Table of defect formation energy and maximum shift of a host atom for point defects in crystals that contain barium

What follows is a table of defect formation energy and maximum shift of a host atom for 10 point defects in crystals that contain barium, computed with the unnamed code at the LDA level.

```
crystal,crystal structure,defect,defect formation energy (eV),max. shift of a host atom (Å)
Ba3GeO5,I4/mcm,"Ba vacancy (10-fold site), cell of 35 atoms",7.8,0.290
BaTiO3,Amm2,"Ti vacancy, +2.4% biaxial strain in the (001) plane, cell of 29 atoms",15.0,0.288
Ba2TiSnO6,Fm-3m,"Sn vacancy, cell of 39 atoms",11.0,0.126
BaSrTiSnO6,Pmm2,"H interstitial, cell of 31 atoms",1.3,0.234
BaPtP,P2_13,"Pt vacancy, cell of 23 atoms",2.1,0.127
BaTaNb2O6,Amm2,"Nb interstitial, cell of 31 atoms",1.8,0.419
Ba2IrO4,I4/mmm,"Ba interstitial, cell of 36 atoms",1.9,0.629
Ba2I2O,Ibam,"O vacancy, cell of 29 atoms",6.2,0.256
Ba2ZrTiO6,P4mm,"Ti vacancy, cell of 39 atoms",16.6,0.292
Ba4ICl7,Pm,"Cl vacancy (site 6 of 7), cell of 23 atoms",4.6,0.129
```

The maximum shift of a host atom ranges from 0.126 Å for the Sn vacancy in Ba2TiSnO6 up to 0.629 Å for the Ba interstitial in Ba2IrO4. No clear trend connects the defect formation energy with the maximum shift of a host atom here.

Every defect is treated as neutral, and its energy is given for the exchange of atoms with the pure elements.